# Effective hole mass, effective electron mass and band gap of crystals of four elements

Calculations with PW91 in GPAW 26.7.0 were carried out for 10 crystals of four elements, and the resulting effective hole mass, effective electron mass and band gap are tabulated below. Relaxation of the crystal structures had been carried out with LDA in advance. Unlike the other values, the mean atomic mass is obtained from the formula alone.

\begin{tabular}{lrrrrr}
\hline
crystal & structure & hole mass (mₑ) & electron mass (mₑ) & band gap (eV) & mean atomic mass (u) \\
\hline
ZnCdHgTe3 & Imm2 & 0.1 & 0.04 & 0.414 & 126.86 \\
Zn2Cd2Te3Se & R3m & 0.2 & 0.08 & 0.374 & 102.17 \\
Mg3Cd4HgTe8 & Pm & 0.2 & 0.09 & 0.970 & 109.00 \\
GaB2PN2 & P3m1 & 0.4 & 0.41 & 0.656 & 25.06 \\
Li2In2Se3S & C2 & 0.5 & 0.23 & 1.857 & 64.06 \\
Mg3Cd4HgS8 & Pm & 0.5 & 0.17 & 1.404 & 61.23 \\
MgZn4CdO6 & R3 & 0.5 & 0.18 & 0.997 & 41.19 \\
Zn4CdSnO6 & R3 & 0.7 & 1.34 & 1.609 & 49.05 \\
CaCdSi2O6 & C2/c & 2.3 & 0.43 & 3.825 & 30.47 \\
SiGePb2O8 & Pm & 2.9 & 0.28 & 0.396 & 53.59 \\
\hline
\end{tabular}

SiGePb2O8 has the largest effective hole mass of the table, 2.9 mₑ, and ZnCdHgTe3 the smallest, 0.1 mₑ. The effective hole mass mostly increases along with the effective electron mass. An exception is GaB2PN2: its effective electron mass is larger than that of Li2In2Se3S (0.41 mₑ against 0.23 mₑ), yet its effective hole mass is smaller (0.4 mₑ against 0.5 mₑ). The tendency is likewise not followed by Zn4CdSnO6 when compared with SiGePb2O8. With 1.34 mₑ against 0.28 mₑ, the effective electron mass of Zn4CdSnO6 is larger, while its effective hole mass of 0.7 mₑ is smaller than the effective hole mass of 2.9 mₑ found for SiGePb2O8. The mean effective hole mass is 1.6 mₑ for the 4 crystals that contain oxygen and 0.3 mₑ for all others in the table.

It should be kept in mind that PW91 usually gives band gaps below the measured values.